# Lithium vacancies: defect formation energy and outward shift of the neighbours

For each of 9 lithium vacancies, the table gives defect formation energy and outward shift of the neighbours. The values come from calculations with MACE-MPA-0, carried out in MACE 0.3.16.

\begin{tabular}{lrrrr}
\hline
crystal & crystal structure & defect & defect formation energy (eV) & mean outward shift of neighbours (Å) \\
\hline
LiIO3 & P6\_3 & Li vacancy, cell of 29 atoms & 4.21 & 0.1 \\
Li5TaO5 & C2/m & Li vacancy (site 1 of 3), cell of 32 atoms & 3.56 & 0.1 \\
NaLiTa2O6 & R3 & Li vacancy, cell of 39 atoms & 3.42 & 0.1 \\
LiYGa4 & P-6m2 & Li vacancy, cell of 35 atoms & 1.14 & 0.0 \\
Li2AuGe & F-43m & Li vacancy (next to 4 Au and 4 Li), cell of 31 atoms & 1.01 & -0.3 \\
Li3Sb & Cu3Au type & Li vacancy (site 1 of 2), cell of 31 atoms & 1.00 & 0.0 \\
Li3Mg3Hg2 & P-6m2 & Li vacancy, cell of 23 atoms & 0.79 & 0.0 \\
Li2Mg4NiPt & R-3m & Li vacancy, cell of 31 atoms & 0.50 & -0.1 \\
Li5Sn2 & R-3m & Li vacancy (next to 5 Li and 3 Sn), cell of 27 atoms & 0.36 & -0.2 \\
\hline
\end{tabular}

Across the table, the defect formation energy ranges from 0.36 eV for the Li vacancy in Li5Sn2 to 4.21 eV for the Li vacancy in LiIO3. Where the outward shift of the neighbours is larger, the defect formation energy is mostly higher as well. The tendency does not hold in every case. Compare the Li vacancy in Li3Mg3Hg2 and the Li vacancy in Li2AuGe: the former has the larger outward shift of the neighbours (0.0 Å against -0.3 Å), but its defect formation energy is lower (0.79 eV against 1.01 eV). The defects are neutral. Their energies refer to atoms exchanged with the pure elements.